Listed here are 8 crystals that contain hydrogen with their shear modulus, band gap and bulk modulus. The values come from calculations with PBEsol, run in GPAW 26.7.0. Band gaps calculated with PBEsol are usually smaller than measured ones.

| crystal | structure | shear modulus (GPa) | band gap (eV) | bulk modulus (GPa) |
|---|---|---|---|---|
| KNa3H4 | Pm-3m | 16.52 | 2.8 | 21.1 |
| YH2F | P4/mmm | 20.09 | 2.3 | 47.5 |
| TiCrH | Amm2 | 74.14 | 0.0 | 182.6 |
| CsRbH2 | R-3m | 8.32 | 2.2 | 11.5 |
| SrScGeH | P-6m2 | 30.75 | 0.0 | 54.8 |
| K3NaH4 | Pm-3m | 12.62 | 2.1 | 16.9 |
| KAl2TlH8 | Cmmm | 22.03 | 1.2 | 33.2 |
| HfH2 | I4/mmm | 34.42 | 0.0 | 157.4 |

A mean band gap of 2.0 eV holds for the 3 crystals that contain potassium. For the remaining crystals it is 0.9 eV. The band gap and the shear modulus mostly move in opposite directions in this table.

KNa3H4 runs against this tendency: its band gap of 2.8 eV is larger than that of CsRbH2 (2.2 eV), yet its shear modulus, 16.52 GPa, is higher than the 8.32 GPa of CsRbH2. In the comparison of YH2F with K3NaH4, too, the tendency does not hold. With 2.3 eV, YH2F has the larger band gap of the two (K3NaH4: 2.1 eV), yet its shear modulus of 20.09 GPa is higher than the 12.62 GPa found for K3NaH4.